Calculations with PBE+D4, carried out in CP2K, provide the density and effective electron mass of the 9 crystals that contain sulfur listed in the table below.

```
crystal	structure	density (g/cm³)	electron mass (mₑ)
ZnHgS2	P-4m2	6.06	0.07
Cd5Se2S3	R3m	5.07	0.09
Se2S	C2	4.47	0.18
MgZn3CdS5	R3m	3.87	0.18
NaLi2Bi3S6	C2/m	5.40	0.26
MgCdS2	R-3m	4.45	0.29
Sr2SeSO2	Cc	4.06	0.73
Al2SeS	P-6m2	3.01	0.81
K2NaSbS4	I-42m	2.74	0.94
```

The density ranges from 2.74 g/cm³ for K2NaSbS4 to 6.06 g/cm³ for ZnHgS2. A tendency can be observed for the density to be lower in crystals whose effective electron mass is larger, though not without exceptions. The tendency does not hold for MgCdS2 and MgZn3CdS5. The effective electron mass is 0.29 mₑ for MgCdS2 and 0.18 mₑ for MgZn3CdS5, but the density of MgCdS2, 4.45 g/cm³, is higher than the 3.87 g/cm³ of MgZn3CdS5. Whether each of these crystals can actually be prepared is not determined by calculations of this type, and several exist only on paper.